## Notes on crystals that contain manganese: minimum optical phonon frequency and density

Here are 9 crystals that contain manganese. For each one we give the minimum optical phonon frequency and density, calculated with MACE-MPA-0 in MACE.

| crystal | structure | min. optical phonon at Γ (cm⁻¹) | density (g/cm³) |
|---|---|---|---|
| Mn3Ga2Co6Si | I4/mmm | 139.06 | 8.21 |
| Mn6NiIr | P-6m2 | 95.07 | 10.44 |
| MnCoNi3Pt3 | P4mm | 89.53 | 13.68 |
| Mg2Mn4SeS5 | P3m1 | 33.71 | 2.99 |
| MnCoPt6 | Pmm2 | 61.25 | 17.76 |
| Rb2MnAuCl6 | P-3m1 | -79.03 | 3.67 |
| MnFe2Ni6Pt3 | Pmm2 | 78.81 | 12.11 |
| MnAlCoSi | F-43m | 214.70 | 6.27 |
| Mn2FeCu4Pt | Pmm2 | 101.94 | 9.74 |

The minimum optical phonon frequency and the density do not follow each other in any clear way in this set. Among the crystals that contain platinum, 4 in all, the mean density is 13.32 g/cm³. Among the others it is 6.32 g/cm³. The density spans a range from 2.99 g/cm³ for Mg2Mn4SeS5 to 17.76 g/cm³ for MnCoPt6. How should we read a negative phonon frequency? By convention it marks an imaginary frequency. So a negative entry in this table means the structure is unstable in its present form. These results say nothing about whether each crystal can be made. Some of them exist only on paper.